Calculations with r2SCAN in the unnamed plane-wave code gave the defect formation energy, maximum shift of a host atom, density of states near the Fermi level and outward shift of the neighbours of 11 point defects in crystals that contain palladium, which are collected in this table.

| crystal | crystal structure | defect | defect formation energy (eV) | max. shift of a host atom (Å) | DOS within 0.4 eV of the Fermi level (states/eV per atom) | mean outward shift of neighbours (Å) |
|---|---|---|---|---|---|---|
| Pd9Sn2Bi | P4/mmm | Sn-on-Pd antisite (site 3 of 4), cell of 24 atoms | 1.9 | 0.028 | 0.51 | -0.01 |
| Pd5GeSn | P4/mmm | Pd vacancy (12-fold site), cell of 27 atoms | 1.2 | 0.041 | 0.25 | -0.03 |
| LaScPd6 | P4/mmm | Sc vacancy, cell of 31 atoms | 5.1 | 0.083 | 0.61 | -0.02 |
| ScPd7As2 | I4/mmm | As vacancy, cell of 29 atoms | 1.8 | 0.107 | 0.34 | -0.05 |
| Cu3Au4PdSn4 | C2/m | Pd-on-Cu antisite (site 1 of 3), cell of 36 atoms | -0.8 | 0.165 | 0.33 | 0.03 |
| Pd2PtIrSi4 | Pm | Pd vacancy (next to 2 Pd, 2 Pt and 6 Si), cell of 31 atoms | 2.1 | 0.195 | 0.22 | -0.07 |
| Ga5Pd | I4/mcm | Pd-on-Ga antisite (9-fold site), cell of 48 atoms | 0.6 | 0.205 | 0.27 | -0.07 |
| PdPt3Si4 | Pm | Pd vacancy, cell of 31 atoms | 1.7 | 0.255 | 0.24 | -0.11 |
| TiPdSi2 | Pmc2_1 | Si vacancy (next to 3 Pd, 2 Si and 4 Ti), cell of 31 atoms | 1.0 | 0.362 | 0.50 | -0.05 |
| LuInPd | P-62m | Pd-on-Lu antisite, cell of 27 atoms | 1.6 | 0.401 | 0.53 | -0.08 |
| TiPdGe | P-62m | Ge vacancy (next to 3 Pd and 6 Ti), cell of 26 atoms | 3.0 | 0.650 | 0.62 | -0.06 |

- No crystal in the table had an outward shift of the neighbours above that of the Pd-on-Cu antisite in Cu3Au4PdSn4, which was 0.03 Å, or below that of the Pd vacancy in PdPt3Si4, which was -0.11 Å.
- In most cases, a larger outward shift of the neighbours went with a smaller maximum shift of a host atom.
- The tendency did not hold for the Pd-on-Cu antisite in Cu3Au4PdSn4 and the Pd vacancy in Pd5GeSn. The Pd-on-Cu antisite in Cu3Au4PdSn4 had an outward shift of the neighbours of 0.03 Å and a maximum shift of a host atom of 0.165 Å, while the Pd vacancy in Pd5GeSn had -0.03 Å and 0.041 Å, so the larger outward shift of the neighbours came with the larger maximum shift of a host atom.
- The 3 crystals that contain tin had a mean outward shift of the neighbours of 0.00 Å, the others one of -0.06 Å.